Maximum atomic spin moment and defect formation energy in a set of point defects in crystals that contain vanadium

Below are the maximum atomic spin moment and defect formation energy of 8 point defects in crystals that contain vanadium. We calculated them with PBE+D3(BJ), using the unnamed plane-wave code.

```
crystal   crystal structure                                               defect  max. spin moment of an atom (μB)  defect formation energy (eV)
ScVSe2S2               P3m1           S vacancy (next to 3 Sc), cell of 23 atoms                             0.764                           1.5
VGaTe4                 P2/m  Te vacancy (next to 2 Ga and 1 V), cell of 23 atoms                             1.225                           1.1
VMoTeS3                P3m1                   S-on-Mo antisite, cell of 24 atoms                             0.442                           3.9
VWS4                  P-6m2                          W vacancy, cell of 23 atoms                             0.577                           6.4
NbVW2S8                Pmm2            S vacancy (site 3 of 4), cell of 23 atoms                             0.617                           3.7
VMoTe2S2               P3m1                   V-on-Mo antisite, cell of 24 atoms                             0.648                           0.0
VWSeS3                 P3m1                    S-on-W antisite, cell of 24 atoms                             0.605                           6.1
VWSe2S2                P3m1                   Se-on-W antisite, cell of 24 atoms                             0.615                           5.4
```

Of all the crystals here, the Te vacancy in VGaTe4 has the largest maximum atomic spin moment: 1.225 μB. At the other end sits the S-on-Mo antisite in VMoTeS3, with 0.442 μB. Compare the defect formation energy with the maximum atomic spin moment. In most cases the crystal whose defect formation energy is higher has the smaller maximum atomic spin moment. The S-on-W antisite in VWSeS3 and the S-on-Mo antisite in VMoTeS3 break the pattern. With 6.1 eV against 3.9 eV, the S-on-W antisite in VWSeS3 has the higher defect formation energy. Its maximum atomic spin moment of 0.605 μB is larger than the 0.442 μB of the S-on-Mo antisite in VMoTeS3. We treat neutral defects only. Their energies refer to exchange of atoms with the pure elements.